Below are mean nearest-neighbour distances of 10 crystals of space group Amm2. None of the values is measured. They were computed in Quantum ESPRESSO 7.5 with PBEsol. The formula determines the mean atomic mass. No calculation was involved.

\begin{tabular}{lrr}
\hline
crystal & mean nearest-neighbour distance (Å) & mean atomic mass (u) \\
\hline
Zr3TiO8 & 2.00 & 37.5 \\
Sr2ScNbO6 & 2.09 & 40.9 \\
NaNbS3 & 2.42 & 42.4 \\
Ti2Ta2NbVC6 & 2.13 & 56.1 \\
TaNbVCN2 & 2.06 & 60.8 \\
TaVN2 & 2.11 & 65.0 \\
Zr2HfTiN2 & 2.16 & 72.8 \\
Sc5HfFeSb2 & 2.77 & 78.1 \\
Ta2WCN2 & 2.20 & 97.6 \\
Ga3Au & 2.67 & 101.5 \\
\hline
\end{tabular}

The largest mean nearest-neighbour distance belongs to Sc5HfFeSb2, at 2.77 Å. The smallest belongs to Zr3TiO8, at 2.00 Å. The trend is positive. A larger mean nearest-neighbour distance usually comes with a higher mean atomic mass. NaNbS3 goes against this trend. Its mean nearest-neighbour distance is larger than that of TaVN2, 2.42 Å against 2.11 Å. Yet its mean atomic mass is lower, 42.4 u against 65.0 u.

Whether each crystal can be made is not shown here. Some are purely hypothetical.